Using the unnamed code at the PBEsol level, we obtain the band gap, formation energy and static permittivity for 8 crystals that contain selenium. The table below summarizes them.

```
crystal       structure  band gap (eV)  formation energy (eV/atom)  static relative permittivity
Na2SeO4            Fddd           3.54                     -1.4069                          6.29
Mg3ZnSe2S2           C2           2.49                     -1.1624                          7.65
Li2ZnSiSe2S2         C2           2.16                     -0.9135                          8.02
Li2Ga2SeS3           C2           2.74                     -1.0074                          8.07
MgZnSe2           P-4m2           1.76                     -0.9297                          8.73
Mg2Zn2CdSe5        Imm2           1.36                     -0.8553                          9.16
Zn4BeSe5            I-4           1.72                     -0.6901                          9.84
Th2SeN2          I4/mmm           1.74                     -1.9533                         42.47
```

As a rule, though not without exception, the crystals with the higher static permittivity show the smaller band gap. One exception concerns Th2SeN2 and Mg2Zn2CdSe5: Th2SeN2 has the higher static permittivity, 42.47 compared with 9.16, but its band gap, 1.74 eV, is larger than the 1.36 eV of Mg2Zn2CdSe5. Averaged over the 5 crystals that contain zinc, the static permittivity is 8.68. For the rest of the table it is 18.94. The static permittivity spans a range from 6.29 for Na2SeO4 to 42.47 for Th2SeN2.